The table below lists the Young's modulus, Poisson's ratio and Debye temperature of 12 crystals that contain boron. All values were calculated with MACE-MPA-0 in MACE 0.3.16.

| crystal | structure | Young's modulus (GPa) | Poisson's ratio | elastic Debye temperature (K) |
|---|---|---|---|---|
| CrFeB8 | P2/m | 485.4 | 0.2059 | 1143.8 |
| Al2B4PN5 | C222 | 300.0 | 0.2686 | 982.5 |
| Ge2B12C | Cm | 177.2 | 0.2732 | 712.5 |
| NdFe3B4 | Pm | 212.8 | 0.2488 | 527.6 |
| SrGaBO4 | Pnma | 134.1 | 0.2989 | 487.5 |
| ThB2C | R-3m | 234.6 | 0.2985 | 458.6 |
| KNa7B4O10 | P1 | 55.3 | 0.2992 | 423.1 |
| Co2W2BAs | Pmn2_1 | 298.4 | 0.3378 | 422.8 |
| Ba3GeSnB6O16 | P1 | 77.3 | 0.3049 | 367.1 |
| AlGaBAs3 | C222_1 | 95.2 | 0.2876 | 347.2 |
| InB2As2P | P3m1 | 77.5 | 0.3410 | 308.2 |
| CsMn2B2 | I4/mmm | 64.0 | 0.2297 | 293.6 |

Of all crystals in the table, CrFeB8 has the highest Young's modulus, 485.4 GPa, while KNa7B4O10 has the lowest Young's modulus, 55.3 GPa. As a rule, crystals with a higher Debye temperature are seen to have a higher Young's modulus as well, although there are exceptions. The trend does not hold everywhere. Compared with Co2W2BAs, Ge2B12C has a higher Debye temperature (712.5 K against 422.8 K), but its Young's modulus is lower (177.2 GPa against 298.4 GPa). The Debye temperature of KNa7B4O10 (423.1 K) is close to that of Co2W2BAs (422.8 K). Their Young's modulus, however, differs clearly, with 55.3 GPa for KNa7B4O10 against 298.4 GPa for Co2W2BAs.